The table below holds 16 crystals that contain nickel. Its columns give the degrees of spin polarisation near the Fermi level. The values come from calculations with PBE in CP2K 2026.2. The atomic positions and cells had already been relaxed with PBEsol. Unlike the other columns, the mean atomic mass is not computed. It is taken from the formula.

```
crystal     structure  degree of spin polarisation (%)  mean atomic mass (u)
MnInNiAu        F-43m                            28.15                106.36
MnInNiPt        F-43m                            30.99                105.88
NbCoNiIr         Pmmm                            52.62                100.69
CrNiTe2         P-3m1                            32.01                 91.47
Fe3NiPdPt        Amm2                            51.10                 87.95
Mn2NiCuSb2        R3m                             8.93                 79.27
Ni2Pd            Immm                            81.12                 74.60
Ni3Pd            C2/m                            79.12                 70.62
La2HfNiO6      P4/mmm                            17.80                 61.10
MnGaNi2       Heusler                            34.91                 60.51
FeNi7            C2/m                            73.17                 58.34
MnFeCo2Ni4       Pmm2                            19.40                 57.93
La2NiO4        I4/mmm                            72.19                 57.22
Al4Co2NiAg       Pmmm                             0.16                 49.04
LaScNiO4         I4mm                            56.12                 43.79
FeNi3B4            Pm                            11.96                 34.40
```

In this table, knowing the degree of spin polarisation near the Fermi level of a crystal tells us little about its mean atomic mass. Consider the 3 crystals that contain palladium. Their degree of spin polarisation near the Fermi level averages 70.45 %. For all other crystals, the average is 33.72 %. The degree of spin polarisation near the Fermi level is highest for Ni2Pd (81.12 %). It is lowest for Al4Co2NiAg (0.16 %).